**Computed band gap and electron affinity of selected films that contain phosphorus**

Below are the band gap and electron affinity of 10 films that contain phosphorus. The values are results of r2SCAN+D3(BJ) calculations carried out with GPAW. The geometries were taken from earlier relaxations with PBEsol.

| crystal | crystal structure | film | band gap (eV) | electron affinity (eV) |
|---|---|---|---|---|
| Ga2InAs2P(100) | I-4m2 | 8.1 Å | 1.15 | 4.0 |
| GaAlP2(11-20) | R3m | 7.7 Å | 1.61 | 4.3 |
| GaP(10-10) | wurtzite | 6.6 Å | 1.75 | 3.8 |
| AlInP2(11-20) | R3m | 8.0 Å | 1.73 | 4.1 |
| BP(110) | zinc blende | 6.4 Å | 0.88 | 5.1 |
| Ga3As2P(10-10) | P6_3mc | 3.4 Å | 2.20 | 3.3 |
| AlIn2P3(010) | Imm2 | 18.2 Å | 1.53 | 4.0 |
| GaIn2P3(100) | I-4m2 | 8.1 Å | 1.43 | 4.0 |
| BeSiP2(11-20) | R3m | 9.0 Å | 0.24 | 5.3 |
| AlP(11-20) | wurtzite | 9.7 Å | 2.23 | 3.8 |

Crystals with a larger electron affinity mostly have a smaller band gap. One exception is GaAlP2(11-20). Its electron affinity is larger than that of Ga2InAs2P(100) (4.3 eV against 4.0 eV), but its band gap, 1.61 eV, is larger than that of Ga2InAs2P(100), 1.15 eV.